Crystals that contain tin: mean nearest-neighbour distance and minimum direct gap

This table contains 12 crystals that contain tin and their mean nearest-neighbour distance and minimum direct gap, each calculated with PBE in Quantum ESPRESSO.

| crystal | structure | mean nearest-neighbour distance (Å) | minimum direct gap (eV) |
|---|---|---|---|
| ZrHfGeSnO6 | R3m | 2.0406 | 3.219 |
| Sr2TiSnO6 | Pmm2 | 2.1022 | 2.964 |
| BaZr2SnO6 | I-42m | 2.2346 | 2.756 |
| BaSr2Ti2SnO9 | P3m1 | 2.1410 | 2.578 |
| Mg2GeSn2O8 | C2/m | 1.9816 | 2.259 |
| Sr3HfSn2O9 | P4/mmm | 2.2245 | 2.077 |
| SnPbO2 | Imma | 2.2659 | 1.734 |
| Cs2CaSnBr6 | P4/mmm | 3.1443 | 1.343 |
| SnPbO2 | R3m | 2.2334 | 1.341 |
| Ba3SnS4 | Pm-3m | 3.1536 | 1.060 |
| CsSnBrCl2 | P4/mmm | 3.0701 | 0.673 |
| Si7Sn | I-42m | 2.3960 | 0.635 |

In most cases, a larger minimum direct gap goes with a smaller mean nearest-neighbour distance. The tendency does not hold for Sr2TiSnO6 and Mg2GeSn2O8. The minimum direct gap of Sr2TiSnO6 is larger, 2.964 eV against 2.259 eV, but its mean nearest-neighbour distance, 2.1022 Å, is larger than that of Mg2GeSn2O8, 1.9816 Å. Cs2CaSnBr6 and SnPbO2 (R3m) match closely in minimum direct gap (1.343 eV, 1.341 eV) but not in mean nearest-neighbour distance (3.1443 Å, 2.2334 Å).